Listed below are the calculated maximum shift of a host atom and defect formation energy of 15 silicon vacancies. The calculations were done with PET-OMat-S+D3(BJ) in UPET 0.3.1.

| crystal | crystal structure | defect | max. shift of a host atom (Å) | defect formation energy (eV) |
|---|---|---|---|---|
| CoSi | P2_13 | Si vacancy, cell of 31 atoms | 0.1 | 1.2 |
| ZrBeSi | Cmcm | Si vacancy, +0.75% biaxial strain in the (10-10) plane, cell of 23 atoms | 0.1 | 3.7 |
| Si5GeN8 | Pm | Si vacancy (site 1 of 5), cell of 27 atoms | 0.2 | 11.5 |
| Si3Ge3N8 | Pm | Si vacancy (site 3 of 3), cell of 27 atoms | 0.2 | 11.4 |
| NaAlSi2O6 | C2/c | Si vacancy, cell of 39 atoms | 0.3 | 15.0 |
| Si4SnC5 | P3m1 | Si vacancy (site 3 of 4), cell of 29 atoms | 0.4 | 7.2 |
| ZnSiAs2 | I-42d | Si vacancy, −1% biaxial strain in the (001) plane, cell of 31 atoms | 0.4 | 2.9 |
| TiSiO4 | Cmmm | Si vacancy, −2% biaxial strain in the (001) plane, cell of 23 atoms | 0.5 | 13.0 |
| SiSnC2 | P3m1 | Si vacancy (site 1 of 3), cell of 35 atoms | 0.5 | 6.9 |
| Si2SnC3 | Cm | Si vacancy (site 1 of 4), cell of 23 atoms | 0.9 | 6.5 |
| SiO2 | C222_1 | Si vacancy, cell of 35 atoms | 1.0 | 14.1 |
| ScInSi2O7 | C2 | Si vacancy, cell of 32 atoms | 1.1 | 15.0 |
| SiSe2 | P2_1/c | Si vacancy (site 2 of 2), cell of 23 atoms | 1.3 | 2.0 |
| Si6GeC5 | P31m | Si vacancy (site 1 of 3), cell of 35 atoms | 1.8 | 2.6 |
| TiSiC2 | P3m1 | Si vacancy, cell of 35 atoms | 2.1 | 4.4 |

In this table, the maximum shift of a host atom and the defect formation energy show no clear relation to each other.

The energies listed are for neutral defects, where atoms are exchanged with the pure elements.